Density of states near the Fermi level, mean nearest-neighbour distance, density and maximum zone-centre phonon frequency without LO shift of crystals of space group I4/mmm

Listed below are the density of states near the Fermi level, mean nearest-neighbour distance, density and maximum zone-centre phonon frequency without LO shift of 16 crystals of space group I4/mmm. The values were calculated with the unnamed plane-wave code at the PBEsol level.

| crystal | DOS within 0.2 eV of the Fermi level (states/eV per atom) | mean nearest-neighbour distance (Å) | density (g/cm³) | max. phonon at Γ, no LO shift (cm⁻¹) |
|---|---|---|---|---|
| HgPb2Te2Se | 0.218 | 2.84 | 8.6 | 161.3 |
| NiAuSn | 0.662 | 2.66 | 12.2 | 204.5 |
| BaZn2As2 | 0.059 | 2.72 | 6.3 | 211.1 |
| Ti2Ta3 | 1.912 | 2.80 | 12.4 | 211.3 |
| Cu2AgPt | 0.277 | 2.62 | 13.2 | 227.1 |
| Fe2CoPt5 | 0.815 | 2.69 | 17.2 | 236.8 |
| ThRu2Sn2 | 0.511 | 2.74 | 10.6 | 262.6 |
| MgZr3 | 0.777 | 3.10 | 5.7 | 269.9 |
| TaV6 | 1.625 | 2.58 | 8.4 | 274.6 |
| Al2Ni5Cu | 0.754 | 2.48 | 7.7 | 353.3 |
| Al2Ni5Pd | 0.877 | 2.53 | 8.2 | 359.6 |
| BaMn2Si2 | 0.769 | 2.57 | 5.2 | 377.0 |
| ZrHf2C3 | 0.140 | 2.30 | 10.8 | 613.9 |
| Hf4CN2 | 0.467 | 2.23 | 13.4 | 654.7 |
| Hf2Nb2C3 | 0.629 | 2.20 | 10.5 | 705.5 |
| Nb2Si2C3 | 0.493 | 2.08 | 5.9 | 726.8 |

The mean nearest-neighbour distances range from 2.08 Å for Nb2Si2C3 to 3.10 Å for MgZr3. A higher maximum zone-centre phonon frequency without LO shift is generally accompanied by a smaller mean nearest-neighbour distance, although the trend is not strict. An exception is provided by MgZr3 and NiAuSn: MgZr3 has the higher maximum zone-centre phonon frequency without LO shift (269.9 cm⁻¹ against 204.5 cm⁻¹), yet its mean nearest-neighbour distance is larger (3.10 Å against 2.66 Å).